This page collects calculated outward shift of the neighbours, maximum shift of a host atom and density of states near the Fermi level for 12 point defects in crystals that contain carbon. The calculations used r2SCAN+D3(BJ) as implemented in the unnamed code.

```
crystal      crystal structure                                              defect  mean outward shift of neighbours (Å)  max. shift of a host atom (Å)  DOS within 0.4 eV of the Fermi level (states/eV per atom)
Si3Ge7C4                   R3m          Ge vacancy (site 3 of 7), cell of 41 atoms                                  0.35                            0.4                                                        0.2
Si4Ge3Sn4C5                 Pm          Sn vacancy (site 1 of 4), cell of 31 atoms                                  0.24                            0.3                                                        0.2
La2C3                    I-43d                        La vacancy, cell of 39 atoms                                  0.21                            0.4                                                        0.5
WSiC2                     P3m1           W vacancy (site 2 of 3), cell of 47 atoms                                  0.09                            0.2                                                        0.3
Nb6BC3                    Amm2          Nb vacancy (site 4 of 4), cell of 29 atoms                                  0.09                            0.6                                                        0.4
Ti8C5                     R-3m          Ti vacancy (3-fold site), cell of 25 atoms                                  0.08                            0.1                                                        0.6
Nb2WCN2                   P3m1  Nb vacancy (next to 3 C and 3 N), cell of 23 atoms                                  0.06                            0.1                                                        0.2
ZrTa5C6                  P-3m1           C vacancy (site 1 of 3), cell of 47 atoms                                  0.04                            0.0                                                        0.3
Nb3CN2                   P-6m2                         C vacancy, cell of 23 atoms                                  0.03                            0.0                                                        0.3
Hf3CN2                  I4/mmm                   N-on-C antisite, cell of 30 atoms                                  0.01                            0.0                                                        0.2
Nb3AlC2               P6_3/mmc                        Al vacancy, cell of 47 atoms                                 −0.01                            0.1                                                        0.3
Nb10Si6C                 P-31m   Si-on-Nb antisite (site 1 of 3), cell of 34 atoms                                 −0.05                            0.1                                                        0.4
```

At the two ends of the outward shift of the neighbours range are the Ge vacancy in Si3Ge7C4, with 0.35 Å, and the Si-on-Nb antisite in Nb10Si6C, with −0.05 Å. The outward shift of the neighbours and the maximum shift of a host atom tend to rise together: where the outward shift of the neighbours is larger, the maximum shift of a host atom is usually larger. Compare the C vacancy in ZrTa5C6 and the Si-on-Nb antisite in Nb10Si6C: the outward shift of the neighbours of the C vacancy in ZrTa5C6 is larger (0.04 Å against −0.05 Å), while its maximum shift of a host atom of 0.0 Å is smaller than the 0.1 Å of the Si-on-Nb antisite in Nb10Si6C. Crystals that contain niobium (5 of them) average 0.02 Å in outward shift of the neighbours, compared with 0.15 Å for the remaining entries.